Vanadium-doped crystals that contain carbon: distance to the site's neighbours and density of states near the Fermi level

The table covers 10 vanadium-doped crystals that contain carbon. Their distance to the site's neighbours and density of states near the Fermi level were obtained from calculations with r2SCAN in VASP.

| crystal | crystal structure | defect | mean distance to neighbours (Å) | DOS within 0.4 eV of the Fermi level (states/eV per atom) |
|---|---|---|---|---|
| HfTaC2 | R-3m | V-doped, cell of 28 atoms | 2.22 | 0.29 |
| Ti5C2N3 | C2/m | V-doped, cell of 30 atoms | 2.13 | 0.33 |
| HfC | rock salt | V-doped, cell of 32 atoms | 2.24 | 0.16 |
| NbSiC2 | P3m1 | V-doped, cell of 36 atoms | 1.95 | 0.34 |
| ZrHf3C4 | Pmmm | V-doped, cell of 32 atoms | 2.24 | 0.16 |
| Cr23C6 | Fm-3m | V-doped, cell of 29 atoms | 2.56 | 0.79 |
| TiMoC2 | R-3m | V-doped, cell of 28 atoms | 2.13 | 0.34 |
| NbSi3C4 | P3m1 | V-doped, cell of 32 atoms | 1.98 | 0.19 |
| HfTaNbC3 | P3m1 | V-doped, cell of 24 atoms | 2.21 | 0.30 |
| Hf2TiC3 | P-3m1 | V-doped, cell of 24 atoms | 2.19 | 0.19 |

Splitting the table into the 5 crystals that contain hafnium and the rest gives mean densities of states near the Fermi level of 0.22 states/eV per atom and 0.40 states/eV per atom. The distance to the site's neighbours does not follow the density of states near the Fermi level in any clear way.